Table of density of states near the Fermi level and outward shift of the neighbours for point defects in crystals that contain titanium

The table below gives the density of states near the Fermi level and outward shift of the neighbours for 10 point defects in crystals that contain titanium, all of them calculated with PBEsol in Quantum ESPRESSO.

| crystal | crystal structure | defect | DOS within 0.4 eV of the Fermi level (states/eV per atom) | mean outward shift of neighbours (Å) |
|---|---|---|---|---|
| TiMoN2 | P-3m1 | Ti vacancy, cell of 35 atoms | 0.447 | 0.088 |
| Ti2W3CN4 | P3m1 | W-on-Ti antisite (site 1 of 2), cell of 40 atoms | 0.322 | −0.005 |
| ZrTi3N4 | Pm-3m | Zr-on-Ti antisite, cell of 32 atoms | 0.386 | 0.057 |
| Ti2O | CdI2 type | Ti vacancy, cell of 26 atoms | 0.584 | 0.071 |
| TiWN2 | P-3m1 | N vacancy, cell of 35 atoms | 0.357 | 0.036 |
| Ti2N | I4_1/amd | Ti vacancy, cell of 29 atoms | 0.579 | 0.033 |
| TiNb7N8 | Pmm2 | N vacancy (site 1 of 4), cell of 31 atoms | 0.315 | 0.013 |
| TiV3O8 | Cmmm | V vacancy (site 2 of 2), cell of 23 atoms | 0.089 | 0.164 |
| TiN | rock salt | N vacancy, cell of 31 atoms | 0.408 | 0.089 |
| HfTiCN | R3m | N vacancy (next to 3 Hf and 3 Ti), cell of 31 atoms | 0.274 | 0.046 |

The calculated outward shift of the neighbours is smallest for the W-on-Ti antisite in Ti2W3CN4, with −0.005 Å, and largest for the V vacancy in TiV3O8, with 0.164 Å. Knowing the density of states near the Fermi level of a crystal here gives no clear indication of its outward shift of the neighbours.